# Elemental crystals: calculated density of states near the Fermi level and Fermi velocity

This table collects LDA results for the density of states near the Fermi level and Fermi velocity of 12 elemental crystals. I performed the calculations with SIESTA 5.4.2.

| crystal | structure | DOS within 0.2 eV of the Fermi level (states/eV per atom) | mean Fermi velocity (×10⁵ m/s) |
|---|---|---|---|
| Si | I4/mmm | 0.4 | 17.7 |
| Al | hcp | 0.4 | 15.0 |
| S | Pm-3m | 0.4 | 15.1 |
| Pb | bcc | 0.6 | 13.8 |
| Sb | fcc | 0.7 | 14.3 |
| Re | fcc | 0.8 | 7.6 |
| Pt | bcc | 0.9 | 7.1 |
| Fe | hcp | 1.1 | 3.9 |
| Hf | fcc | 1.3 | 5.2 |
| Ru | bcc | 1.9 | 3.8 |
| Ti | bcc | 2.0 | 3.3 |
| Pd | fcc | 2.1 | 3.0 |

As a rule, though not without exceptions, the crystals with a higher Fermi velocity are those whose density of states near the Fermi level is lower. An exception: Sb has a higher Fermi velocity than Pb (14.3 ×10⁵ m/s against 13.8 ×10⁵ m/s), yet its density of states near the Fermi level of 0.7 states/eV per atom is higher than the 0.6 states/eV per atom of Pb.